## Films with (11-20) faces: computed ionisation energy, band gap and electron affinity

The calculations covered 12 films with (11-20) faces. They were done in VASP 6.6.1 with PBE. The table records the ionisation energy, band gap and electron affinity for each. The crystal structures had been relaxed with PBEsol before these calculations.

| crystal | crystal structure | film | ionisation energy (eV) | band gap (eV) | electron affinity (eV) |
|---|---|---|---|---|---|
| YAlO3(11-20) | R-3c | 10.5 Å | 6.53 | 4.131 | 2.395 |
| Cs2NaBr3(11-20) | P-3m1 | 9.5 Å | 5.51 | 3.883 | 1.623 |
| Na2HCl(11-20) | R-3m | 3.7 Å | 4.87 | 3.471 | 1.396 |
| SiC(11-20) | wurtzite | 7.7 Å, H-capped | 5.17 | 3.061 | 2.109 |
| Cd3TeSeS(11-20) | P3m1 | 8.7 Å | 5.54 | 1.447 | 4.097 |
| ZnSiN2(11-20) | P3m1 | 6.1 Å | 5.35 | 1.321 | 4.030 |
| Si3Sn(11-20) | R3m | 8.1 Å, H-capped | 4.67 | 1.167 | 3.505 |
| Al2GaP3(11-20) | P3m1 | 9.7 Å | 5.58 | 0.972 | 4.610 |
| Al4GaSbAs4(11-20) | R3m | 8.2 Å | 5.08 | 0.882 | 4.197 |
| ZnHg4Se5(11-20) | R3m | 6.4 Å | 5.32 | 0.877 | 4.446 |
| GaAlAs2(11-20) | R3m | 10.1 Å | 5.12 | 0.754 | 4.365 |
| Al2BAs3(11-20) | P3m1 | 9.5 Å | 4.97 | 0.551 | 4.417 |

Band gap and electron affinity tended to move in opposite directions. A larger band gap usually came with a smaller electron affinity. Al2GaP3(11-20) went against this. Its band gap was larger than that of GaAlAs2(11-20) (0.972 eV against 0.754 eV). Yet its electron affinity was larger: 4.610 eV against 4.365 eV.

The same happened with YAlO3(11-20) and Na2HCl(11-20). YAlO3(11-20) had a larger band gap (4.131 eV for YAlO3(11-20), 3.471 eV for Na2HCl(11-20)). But its electron affinity was larger, at 2.395 eV compared with 1.396 eV. Among the crystals that contain arsenic, 3 in all, the band gap averaged 0.729 eV. The remaining crystals averaged 2.259 eV. The band gap ranged from 0.551 eV for Al2BAs3(11-20) to 4.131 eV for YAlO3(11-20).